Calculated values of density and volume per atom for 15 crystals of three elements follow. Method: PBEsol. Program: VASP 6.6.1. The column of mean atomic mass comes from the chemical formula alone.

```json
[
  {"crystal": "Ga3In2As5", "structure": "Imm2", "density (g/cm³)": 5.4, "volume per atom (Å³)": 24.798, "mean atomic mass (u)": 81},
  {"crystal": "ZrHfSe4", "structure": "I4_1/a", "density (g/cm³)": 7.0, "volume per atom (Å³)": 23.258, "mean atomic mass (u)": 98},
  {"crystal": "ScGaSb2", "structure": "C222_1", "density (g/cm³)": 6.5, "volume per atom (Å³)": 22.779, "mean atomic mass (u)": 90},
  {"crystal": "CoPdSn2", "structure": "Pnnm", "density (g/cm³)": 9.2, "volume per atom (Å³)": 18.157, "mean atomic mass (u)": 101},
  {"crystal": "TiV3O8", "structure": "Pm", "density (g/cm³)": 2.9, "volume per atom (Å³)": 15.756, "mean atomic mass (u)": 27},
  {"crystal": "SrGa2O4", "structure": "Cc", "density (g/cm³)": 4.8, "volume per atom (Å³)": 14.362, "mean atomic mass (u)": 42},
  {"crystal": "ZrNbC2", "structure": "P3m1", "density (g/cm³)": 6.3, "volume per atom (Å³)": 13.635, "mean atomic mass (u)": 52},
  {"crystal": "YInN2", "structure": "Pmmn", "density (g/cm³)": 7.2, "volume per atom (Å³)": 13.399, "mean atomic mass (u)": 58},
  {"crystal": "TaNb3Fe12", "structure": "Im-3m", "density (g/cm³)": 9.9, "volume per atom (Å³)": 11.882, "mean atomic mass (u)": 71},
  {"crystal": "Ta3Nb2C5", "structure": "Immm", "density (g/cm³)": 11.9, "volume per atom (Å³)": 10.982, "mean atomic mass (u)": 79},
  {"crystal": "Mn3ZnC", "structure": "Pm-3m", "density (g/cm³)": 7.4, "volume per atom (Å³)": 10.899, "mean atomic mass (u)": 48},
  {"crystal": "MnCoNi2", "structure": "Pmmm", "density (g/cm³)": 9.0, "volume per atom (Å³)": 10.652, "mean atomic mass (u)": 58},
  {"crystal": "MoS2O9", "structure": "P-3m1", "density (g/cm³)": 4.1, "volume per atom (Å³)": 10.334, "mean atomic mass (u)": 25},
  {"crystal": "Al2PO5", "structure": "P-1", "density (g/cm³)": 3.5, "volume per atom (Å³)": 9.766, "mean atomic mass (u)": 21},
  {"crystal": "ZnCu5O6", "structure": "P-3m1", "density (g/cm³)": 7.2, "volume per atom (Å³)": 9.236, "mean atomic mass (u)": 40}
]
```

In most cases, the mean atomic mass is higher where the volume per atom is larger. TiV3O8 has a larger volume per atom than MnCoNi2 (15.756 Å³ against 10.652 Å³). Its mean atomic mass is nevertheless lower: 27 u against 58 u.